The density of states near the Fermi level and defect formation energy of 12 point defects in crystals that contain hafnium are listed below. They were computed with Quantum ESPRESSO, using PBE.

```
crystal    crystal structure                                                                     defect  DOS within 0.4 eV of the Fermi level (states/eV per atom)  defect formation energy (eV)
HfC                   I4/mmm  O interstitial, −0.8% biaxial strain in the (001) plane, cell of 33 atoms                                                      0.140                         1.337
HfTiCN                   R3m                                           N interstitial, cell of 29 atoms                                                      0.273                         2.544
Zr4HfN5                 C2/m                                 Zr vacancy (site 2 of 2), cell of 29 atoms                                                      0.276                         2.405
Hf5CN4                  R-3m                                  N vacancy (site 2 of 2), cell of 29 atoms                                                      0.286                         3.115
ZrHf3CN3                 R3m                                  N vacancy (site 1 of 3), cell of 31 atoms                                                      0.288                         3.159
Hf2TiCN2                P3m1                                  N vacancy (site 4 of 4), cell of 35 atoms                                                      0.297                         3.144
HfVO4                   Cmmm                                         Hf-on-V antisite, cell of 24 atoms                                                      0.339                        -3.574
Hf3TiN4                Pm-3m                                           H interstitial, cell of 33 atoms                                                      0.363                         1.608
HfWN2                  P-6m2                         N vacancy (next to 2 Hf and 3 W), cell of 31 atoms                                                      0.425                         1.348
HfTiN                 Pmn2_1                                        Hf-on-Ti antisite, cell of 24 atoms                                                      0.486                         0.203
HfIrRu2O8               Pmmm                                 O vacancy (next to 3 Ru), cell of 23 atoms                                                      0.572                         3.613
Hf2Ti2P3                  R3                        Hf vacancy (next to 6 P and 3 Ti), cell of 27 atoms                                                      0.583                         2.134
```

The defect formation energy ranges from -3.574 eV for the Hf-on-V antisite in HfVO4 to 3.613 eV for the O vacancy in HfIrRu2O8. No clear link between the defect formation energy and the density of states near the Fermi level can be seen here.

Only neutral defects are considered. Atoms removed or added are exchanged with the pure elements.